Computed maximum shift of a host atom and outward shift of the neighbours of point defects in crystals that contain selenium

The table lists 17 point defects in crystals that contain selenium with their maximum shift of a host atom and outward shift of the neighbours. All values were calculated with SevenNet-l3i5 in SevenNet.

| crystal | crystal structure | defect | max. shift of a host atom (Å) | mean outward shift of neighbours (Å) |
|---|---|---|---|---|
| Cd3TeSeS | P3m1 | Te vacancy (site 2 of 2), cell of 35 atoms | 0.75 | −0.43 |
| Zn6SeS5 | P3m1 | S vacancy (site 5 of 5), cell of 35 atoms | 0.61 | −0.27 |
| KFeSe2 | C2/c | Fe vacancy, cell of 31 atoms | 0.67 | −0.15 |
| Bi2Te2Se | – | Bi-on-Te antisite, sheet, cell of 35 atoms | 0.09 | −0.06 |
| Sb2TeSe2 | – | Sb-on-Se antisite, sheet, cell of 35 atoms | 0.23 | −0.05 |
| Sb2Se3 | – | Sb-on-Se antisite (3-fold site), sheet, cell of 35 atoms | 0.16 | −0.04 |
| SnSe2 | – | Se-on-Sn antisite, sheet, cell of 36 atoms | 0.03 | −0.03 |
| Sb4Te3Se3 | Pm | Se-on-Te antisite (site 3 of 3), cell of 30 atoms | 0.09 | −0.03 |
| Pb2TeSe | Cm | Te-on-Pb antisite (site 5 of 6), cell of 24 atoms | 0.19 | −0.02 |
| NbSeS | – | S-on-Se antisite, sheet, cell of 36 atoms | 0.09 | −0.02 |
| WSeS | – | S-on-Se antisite, sheet, cell of 36 atoms | 0.04 | 0.00 |
| Pb5Te4Se | I4/mmm | Pb-on-Te antisite (site 1 of 2), cell of 30 atoms | 0.08 | 0.02 |
| Ga2SeS | – | S-on-Ga antisite (next to 1 Ga and 3 Se), sheet, cell of 36 atoms | 0.43 | 0.05 |
| MnSe | R-3m | Mn vacancy, cell of 27 atoms | 0.08 | 0.08 |
| MgZnTeSe | P3m1 | Mg-on-Zn antisite, cell of 36 atoms | 0.09 | 0.08 |
| LiInSe2 | I-42d | Se-on-Li antisite, cell of 32 atoms | 0.74 | 0.16 |
| ZrHf2Se6 | – | Se vacancy (next to 3 Hf), sheet, cell of 26 atoms | 0.36 | 0.35 |

The maximum shift of a host atom reaches its maximum for the Te vacancy in Cd3TeSeS and its minimum for the Se-on-Sn antisite in SnSe2. The two values are 0.75 Å and 0.03 Å. No clear connection between the outward shift of the neighbours and the maximum shift of a host atom can be seen here.